### Survey of crystals of space group Cm: density and mean nearest-neighbour distance

Calculations with LDA in CP2K 2026.2 give the density and mean nearest-neighbour distance of the 19 crystals of space group Cm listed below. No calculation enters the mean atomic mass, which is fixed by the formula of each crystal.

| crystal | mean atomic mass (u) | density (g/cm³) | mean nearest-neighbour distance (Å) |
|---|---|---|---|
| Sb6Se5C5 | 74 | 5.867 | 2.15 |
| Si8GeSn3 | 54 | 3.715 | 2.40 |
| Zn2CdTe2Se | 96 | 5.867 | 2.52 |
| Bi5SbTe9 | 154 | 7.793 | 3.07 |
| Si3C5 | 18 | 2.688 | 1.57 |
| GaIn4BSb6 | 106 | 5.923 | 2.60 |
| ScAlIn2O6 | 40 | 5.710 | 1.97 |
| Al4CoNi3Si4 | 38 | 4.749 | 2.31 |
| Hg4SeS3 | 122 | 7.930 | 2.53 |
| AlInB2N4 | 27 | 4.623 | 1.60 |
| Sc2TiSiO7 | 25 | 3.550 | 1.76 |
| Zn2TeSe | 84 | 5.712 | 2.48 |
| B4SbAsP2 | 38 | 4.730 | 1.99 |
| AlGaBP3 | 33 | 3.414 | 2.11 |
| ScAlIn2N4 | 45 | 5.474 | 1.99 |
| AlGaIn3As3P2 | 73 | 4.987 | 2.45 |
| AlGa3P2N2 | 41 | 4.537 | 2.05 |
| Ge4SnSe5 | 80 | 5.940 | 2.65 |
| Ge2BiSbTe5 | 124 | 6.750 | 2.84 |

Of all entries, Bi5SbTe9 shows the largest mean nearest-neighbour distance and Si3C5 the smallest mean nearest-neighbour distance. In general, the mean nearest-neighbour distance is larger where the mean atomic mass is higher, though not in every case. ScAlIn2N4 and Al4CoNi3Si4 go against the tendency. With 45 u against 38 u, the mean atomic mass of ScAlIn2N4 is higher, while its mean nearest-neighbour distance, 1.99 Å, is smaller than that of Al4CoNi3Si4, 2.31 Å. Another exception: ScAlIn2O6 has a higher mean atomic mass than AlGaBP3 (40 u against 33 u), yet its mean nearest-neighbour distance is smaller, 1.97 Å compared with 2.11 Å.

Not all of these crystals are necessarily accessible. Calculations like these cannot decide that, and some structures exist only on paper.